Using Quantum ESPRESSO at the PBEsol level, we obtained the maximum shift of a host atom and outward shift of the neighbours of 11 magnesium vacancies in crystals that contain oxygen, as listed below.

```
crystal    crystal structure                                      defect  max. shift of a host atom (Å)  mean outward shift of neighbours (Å)
MgSb2O6             P4_2/mnm                Mg vacancy, cell of 35 atoms                          0.066                                 0.041
MgO                rock salt                Mg vacancy, cell of 31 atoms                          0.100                                 0.100
MgTi2O4               spinel                Mg vacancy, cell of 27 atoms                          0.104                                 0.103
MgZn3O4                Pm-3m                Mg vacancy, cell of 31 atoms                          0.118                                 0.118
MgCO3                   R-3c                Mg vacancy, cell of 39 atoms                          0.142                                 0.128
MgZn4O5                 R-3m                Mg vacancy, cell of 39 atoms                          0.147                                 0.143
Mg3ZnO4                 C2/m  Mg vacancy (site 2 of 2), cell of 31 atoms                          0.158                                 0.148
MgZnO2                 P-4m2                Mg vacancy, cell of 31 atoms                          0.207                                 0.200
MgZn2O3                   R3  Mg vacancy (site 1 of 2), cell of 23 atoms                          0.220                                 0.201
MgZnSi2O6                 R3                Mg vacancy, cell of 39 atoms                          0.241                                 0.064
MgZn2CdO4                 Pm                Mg vacancy, cell of 31 atoms                          0.964                                 0.440
```

Crystals with a larger maximum shift of a host atom tend to have a larger outward shift of the neighbours as well. One departure from this trend involves the Mg vacancy in MgZnSi2O6 and the Mg vacancy in MgCO3: although the maximum shift of a host atom of the Mg vacancy in MgZnSi2O6 is larger (0.241 Å versus 0.142 Å), its outward shift of the neighbours, 0.064 Å, is smaller than that of the Mg vacancy in MgCO3, 0.128 Å. The Mg vacancy in MgZn2CdO4 shows the largest maximum shift of a host atom in the set, 0.964 Å, and the Mg vacancy in MgSb2O6 the smallest, 0.066 Å.